## Computed formation energy, volume per atom and density of crystals of space group P4/mbm

The following formation energy, volume per atom and density values were obtained from unnamed-code calculations with r2SCAN. The set comprised 8 crystals of space group P4/mbm. No calculation was needed for the mean atomic mass, which followed from the formula.

```
crystal,mean atomic mass (u),formation energy (eV/atom),volume per atom (Å³),density (g/cm³)
ScAlO3,23.99,-3.35,9.36,4.257
YB2C2,26.91,-0.59,10.21,4.378
NiPdB,58.64,-0.13,10.23,9.520
MoTeO6,39.94,-1.42,12.85,5.160
HfPbO3,86.74,-2.74,13.93,10.339
Ti2PtSi2,69.40,-0.95,14.69,7.844
GeSeS,61.22,0.06,20.97,4.848
Ti2In5,95.69,-0.24,21.48,7.399
```

Crystals with a higher mean atomic mass generally had a larger volume per atom as well. The trend did not hold for HfPbO3 compared with GeSeS. Although HfPbO3 had the higher mean atomic mass (86.74 u versus 61.22 u), its volume per atom (13.93 Å³) was smaller than that of GeSeS (20.97 Å³).